We calculated the elastic constant C44, elastic constant C11 and volume per atom of 13 crystals that contain aluminium with PET-OMat-S, using UPET, and collected the results in the table below.

| crystal | structure | C44 (GPa) | C11 (GPa) | volume per atom (Å³) |
|---|---|---|---|---|
| Al8Si5B | R-3m | 5.75 | 90.03 | 20.000 |
| Al3BiSbP | P3m1 | 25.17 | 91.28 | 27.843 |
| CaAl2 | cubic Laves | 52.38 | 108.13 | 21.471 |
| AlNi2Ag | Heusler | 63.75 | 138.15 | 13.097 |
| Al10CuW | R-3 | 20.28 | 147.67 | 15.694 |
| Mn6AlSn | P-6m2 | 51.84 | 167.11 | 13.294 |
| Al3W2 | I4/mmm | 89.50 | 173.41 | 15.583 |
| Al2Co | CdI2 type | 47.23 | 179.90 | 13.650 |
| Al5RhW2 | P4/mmm | 71.64 | 226.79 | 15.126 |
| TiNbAl2Ni4 | R-3m | 48.09 | 261.90 | 13.098 |
| AlCo4Ni2Pt | R-3m | 38.65 | 309.72 | 11.797 |
| AlRh2Ir | P4/mmm | 140.01 | 412.47 | 14.011 |
| ScAl2GaN4 | P4mm | 189.88 | 449.72 | 9.664 |

Crystals with a larger volume per atom tend to have a lower elastic constant C11, though not in every case. The trend does not hold for Al5RhW2 and AlNi2Ag. The volume per atom is 15.126 Å³ for Al5RhW2 and 13.097 Å³ for AlNi2Ag, while the elastic constant C11 is 226.79 GPa for Al5RhW2, which is higher than the 138.15 GPa of AlNi2Ag. Looking at the volume per atom, Al3BiSbP comes out on top with 27.843 Å³, and ScAl2GaN4 comes last with 9.664 Å³.